## Table of transverse speed of sound, maximum zone-centre phonon frequency without LO shift and formation energy for crystals of space group P-4m2

Calculations with LDA in CP2K were carried out for 12 crystals of space group P-4m2, and the resulting transverse speed of sound, maximum zone-centre phonon frequency without LO shift and formation energy are tabulated below.

```
crystal     transverse speed of sound (km/s)  max. phonon at Γ, no LO shift (cm⁻¹)  formation energy (eV/atom)
ZrTiCo2P2                               4.03                                   402                       −1.09
GaInSb2                                 2.15                                   205                       −0.11
Al3BP2N2                                5.77                                   734                       −0.94
ZrTiCo2As2                              3.56                                   305                       −0.93
GaInP2                                  3.04                                   347                       −0.30
Si5Sn3                                  3.32                                   441                        0.14
ZrTiCo2Bi2                              2.44                                   254                       −0.39
ZrTiCo2Sb2                              3.20                                   270                       −0.73
InBP2                                   3.33                                   650                        0.02
SiGeSn2                                 2.79                                   349                        0.10
Ge3C                                    3.67                                   604                        0.50
AlInAs2                                 2.65                                   353                       −0.34
```

A tendency is seen for the transverse speed of sound to be higher in crystals whose maximum zone-centre phonon frequency without LO shift is higher. This does not hold for InBP2 and ZrTiCo2P2. The maximum zone-centre phonon frequency without LO shift of InBP2 is higher, 650 cm⁻¹ against 402 cm⁻¹, while its transverse speed of sound is lower, 3.33 km/s against 4.03 km/s. For ZrTiCo2P2 4.03 km/s, ZrTiCo2As2 3.56 km/s, ZrTiCo2Sb2 3.20 km/s, ZrTiCo2Bi2 2.44 km/s, differing only in one element taken down a group, each step lowers the transverse speed of sound.